# Crystals of four elements: longitudinal speed of sound and elastic constant C44

The longitudinal speed of sound and elastic constant C44 of 15 crystals of four elements were computed at the PBEsol+D3 level with SIESTA. The table below collects the results.

```
crystal     structure  longitudinal speed of sound (km/s)  C44 (GPa)
Cd2HgTe2Se      I-4m2                                 3.2       18.1
Mg2HgTe2Se      I-4m2                                 3.3       14.7
MgGaInSe4         R3m                                 3.6        5.3
Sr2Au2AsP       P-6m2                                 3.8       32.5
CsNaGeF6        F-43m                                 3.9       17.3
AlInBiP          P3m1                                 3.9       18.2
MgCd3Se2S2       P3m1                                 4.1       10.4
Li2CdSnS4       I-42m                                 4.3       20.8
AlTlAsP           R3m                                 4.3       26.0
AlInSbP          P3m1                                 4.7       21.5
Al3SbAsP         P3m1                                 5.8       31.5
ZnIn2SnO6          R3                                 5.9       54.7
MgGaInO4          R3m                                 6.5       63.5
AlGaIn2O6       P-6m2                                 6.9       99.5
SiBPN4             R3                                11.1       29.0
```

A higher elastic constant C44 generally went together with a higher longitudinal speed of sound. One exception was Sr2Au2AsP: its elastic constant C44 was higher than that of Li2CdSnS4 (32.5 GPa against 20.8 GPa), yet its longitudinal speed of sound was lower (3.8 km/s against 4.3 km/s). A further case was recorded for Cd2HgTe2Se and MgCd3Se2S2: although the elastic constant C44 of Cd2HgTe2Se (18.1 GPa) was higher than that of MgCd3Se2S2 (10.4 GPa), the longitudinal speed of sound of Cd2HgTe2Se (3.2 km/s) was lower than that of MgCd3Se2S2 (4.1 km/s).